### Table of minimum direct gap, mean nearest-neighbour distance and electron affinity for sheets that contain tin

This table gives calculated minimum direct gap, mean nearest-neighbour distance and electron affinity for 8 sheets that contain tin. The calculations used rev-vdW-DF2 and were run in VASP.

| crystal | form | minimum direct gap (eV) | mean nearest-neighbour distance (Å) | electron affinity (eV) |
|---|---|---|---|---|
| MgSn2O3 | single layer | 2.18 | 2.115 | 2.9 |
| SnSO4 | single layer | 4.41 | 1.605 | 4.0 |
| Sn2BiSb3Te8 | single layer | 0.86 | 3.066 | 4.5 |
| SnBiSbTe4 | turned 180°, Te over Sb | 0.48 | 3.096 | 4.5 |
| SnSb2Te4 | parallel, Te over a deeper Te | 0.34 | 3.078 | 4.5 |
| SnAsSe3 | single layer | 0.74 | 2.504 | 4.8 |
| SnS2 | 3 layers | 1.61 | 2.593 | 5.5 |
| HfSn2S6 | 2 layers | 1.30 | 2.568 | 5.9 |

There is a general tendency for the mean nearest-neighbour distance to be smaller when the minimum direct gap is larger. The tendency does not hold for SnS2 and SnAsSe3: SnS2 has the larger minimum direct gap of the two, 1.61 eV against 0.74 eV, but its mean nearest-neighbour distance, 2.593 Å, is larger than that of SnAsSe3, 2.504 Å.